A table of distance to the site's neighbours and substitution energy for point defects in crystals that contain germanium

All values in the table are calculated results: the distance to the site's neighbours and substitution energy of 7 point defects in crystals that contain germanium, obtained with rev-vdW-DF2 in VASP.

\begin{tabular}{lrrrr}
\hline
crystal & crystal structure & defect & mean distance to neighbours (Å) & substitution energy (eV) \\
\hline
GeBi2Te4 & R-3m & I-doped, cell of 28 atoms & 3.2489 & -0.04 \\
GeBi4Se7 & P-3m1 & Pb-doped, cell of 36 atoms & 3.0406 & 0.30 \\
GeSb2Te2S2 & R3m & Sn-doped, cell of 28 atoms & 3.0080 & -0.33 \\
GeSb2Se4 & R3m & Bi-doped, cell of 28 atoms & 2.8588 & 1.05 \\
GeBi2Se4 & R3m & Sb-doped, cell of 28 atoms & 2.7480 & 0.15 \\
Si2Ge5Sn & P3m1 & Sb-doped, cell of 32 atoms & 2.6688 & 0.42 \\
GeSnS4 & P-3m1 & P-doped, cell of 24 atoms & 2.4414 & 1.76 \\
\hline
\end{tabular}

Most of the time, the crystals whose distance to the site's neighbours is larger are the ones whose substitution energy is lower. I-doped GeBi2Te4 and Sn-doped GeSb2Te2S2 depart from this pattern. The distance to the site's neighbours is larger for I-doped GeBi2Te4 (3.2489 Å) than for Sn-doped GeSb2Te2S2 (3.0080 Å), yet the substitution energy of I-doped GeBi2Te4, at -0.04 eV, is higher than the -0.33 eV found for Sn-doped GeSb2Te2S2. The largest distance to the site's neighbours we found belongs to I-doped GeBi2Te4, at 3.2489 Å. The smallest belongs to P-doped GeSnS4, at 2.4414 Å.

For these neutral defects, the energies assume that atoms are exchanged with the pure elements.